## Computed Fermi velocity and formation energy of selected crystals that contain nickel

The table lists the Fermi velocity and formation energy of 11 crystals that contain nickel, calculated with r2SCAN in GPAW.

```
crystal,structure,mean Fermi velocity (×10⁵ m/s),formation energy (eV/atom)
In2Ni,antifluorite,10.10,-0.199
MgNiPI,Pmm2,3.20,-0.313
Ni2CuSi,Heusler,6.31,-0.319
MgGaNi2,Heusler,5.37,-0.300
NiCu2Sn,P-6m2,5.91,0.348
Ni3Ge,Cu3Au type,1.54,-0.245
NiPtIr2,Pmmm,3.23,0.100
Co2Ni,CdI2 type,3.56,-0.005
NiRuSi2,P4/mmm,5.04,-0.412
InNiAgAu,F-43m,8.83,-0.002
NiCu,P4/mmm,3.22,0.091
```

The formation energy of NiCu2Sn, 0.348 eV/atom, is the maximum of the set. The minimum, -0.412 eV/atom, belongs to NiRuSi2. Fermi velocity and formation energy show no systematic correlation here. For the subset of 3 crystals that contain copper, the mean formation energy is 0.040 eV/atom. For the remaining crystals it is -0.172 eV/atom.